**Computed bulk modulus, formation energy, band gap and elastic constant C13 of crystals that contain gallium**

The table lists bulk modulus, formation energy, band gap and elastic constant C13 for 14 crystals that contain gallium, calculated at the PBE+D3(BJ) level with CP2K.

| crystal | structure | bulk modulus (GPa) | formation energy (eV/atom) | band gap (eV) | C13 (GPa) |
|---|---|---|---|---|---|
| Al2GaSb2As | P3m1 | 56.3 | -0.1525 | 0.00 | 29 |
| Ga2In2Bi3As | R3m | 41.3 | 0.0366 | 0.00 | 24 |
| GaAlP2 | R3m | 86.5 | -0.5249 | 1.61 | 44 |
| GaIn2Sb3 | P3m1 | 43.5 | -0.0686 | 0.00 | 24 |
| GaInSe2 | P6_3mc | 32.8 | -0.5082 | 0.37 | 10 |
| GaInSb2 | R3m | 44.2 | -0.0654 | 0.00 | 24 |
| GaCu2BSe4 | I-4 | 79.0 | -0.2664 | 0.86 | 64 |
| Ga2In2Sb3As | R3m | 47.0 | -0.0915 | 0.00 | 26 |
| AlGaIn2Sb4 | R3m | 45.6 | -0.0694 | 0.00 | 25 |
| GaInS2 | R3m | 34.0 | -0.6771 | 0.91 | 12 |
| GaIn2N3 | I-4m2 | 141.0 | -0.1092 | 0.00 | 118 |
| Ga2TeSe | P-3m1 | 29.4 | -0.4216 | 0.46 | 9 |
| Ga4SbPN2 | I-42m | 94.2 | -0.0382 | 0.00 | 75 |
| GaInSbAs | R3m | 48.4 | -0.0558 | 0.00 | 29 |

The bulk moduli span 29.4 GPa (Ga2TeSe) to 141.0 GPa (GaIn2N3). The elastic constant C13 tends to follow the bulk modulus: a higher bulk modulus usually comes with a higher elastic constant C13. GaAlP2 and GaCu2BSe4 go against this tendency: GaAlP2 has the higher bulk modulus (86.5 GPa against 79.0 GPa), yet its elastic constant C13 is lower (44 GPa against 64 GPa).

Not every crystal listed here has necessarily been made. Some are known only from calculations, which cannot show whether synthesis is possible.